For 6 crystals of space group Imm2 that contain fluorine, the formation energy and band gap given below were obtained from PBEsol calculations carried out in VASP. The mean atomic mass is not a result of the calculations but follows directly from the chemical formula.

<table>
<tr><th>crystal</th><th>formation energy (eV/atom)</th><th>band gap (eV)</th><th>mean atomic mass (u)</th></tr>
<tr><td>ZrHfGa2P4F2</td><td>−0.987</td><td>0.0</td><td>57</td></tr>
<tr><td>Li3AgAuF5</td><td>−1.988</td><td>0.0</td><td>42</td></tr>
<tr><td>Cs2NF</td><td>−0.390</td><td>0.0</td><td>75</td></tr>
<tr><td>Mg4H5F3</td><td>−1.447</td><td>4.2</td><td>13</td></tr>
<tr><td>Mg4H3F5</td><td>−2.290</td><td>5.0</td><td>16</td></tr>
<tr><td>Mg3ZnF8</td><td>−3.251</td><td>5.2</td><td>24</td></tr>
</table>

A higher formation energy is, for most entries, accompanied by a smaller band gap. This does not apply to every pair. Mg4H5F3 has a higher formation energy than Li3AgAuF5 (−1.447 eV/atom and −1.988 eV/atom) and nevertheless a larger band gap (4.2 eV and 0.0 eV). The 3 crystals that contain magnesium have a mean band gap of 4.8 eV, compared with 0.0 eV for the others.